Table of minimum direct gap, ionisation energy and electron affinity for films that contain indium

The table lists 10 films that contain indium with their minimum direct gap, ionisation energy and electron affinity. We calculate all values with HSEsol in VASP 6.6.1. PBEsol provides the relaxed structures. The calculations here start from them.

\begin{tabular}{lrrrrr}
\hline
crystal & crystal structure & film & minimum direct gap (eV) & ionisation energy (eV) & electron affinity (eV) \\
\hline
In3As2P(11-20) & P3m1 & 8.5 Å & 1.64 & 5.475 & 3.837 \\
YScIn2N4(110) & – & 9 Å, Y at the surface & 0.98 & 3.735 & 3.086 \\
In2AsP(110) & – & 9 Å, P at the surface & 1.54 & 5.551 & 4.007 \\
GaInS2(100) & Pmn2\_1 & 3.8 Å & 2.12 & 6.157 & 4.308 \\
InP(110) & zinc blende & 6.2 Å & 1.69 & 5.641 & 4.543 \\
In3Sb2P(010) & Imm2 & 6.7 Å & 1.31 & 5.232 & 4.387 \\
VInC2(11-20) & R3m & 8.5 Å & 0.96 & 4.496 & 3.666 \\
GaInSb2(11-20) & P3m1 & 8.9 Å & 1.70 & 5.186 & 3.743 \\
RbK2In3Te6(101) & – & 8 Å, K at the surface & 2.20 & 5.316 & 3.221 \\
InN(10-10) & wurtzite & 9.2 Å & 1.01 & 5.772 & 4.760 \\
\hline
\end{tabular}

The table shows a trend. The electron affinity is usually larger in crystals whose ionisation energy is higher. In3Sb2P(010) has an ionisation energy of 5.232 eV and an electron affinity of 4.387 eV. In3As2P(11-20) has a higher ionisation energy, 5.475 eV. Its electron affinity, 3.837 eV, is nonetheless smaller. This pair goes against the trend.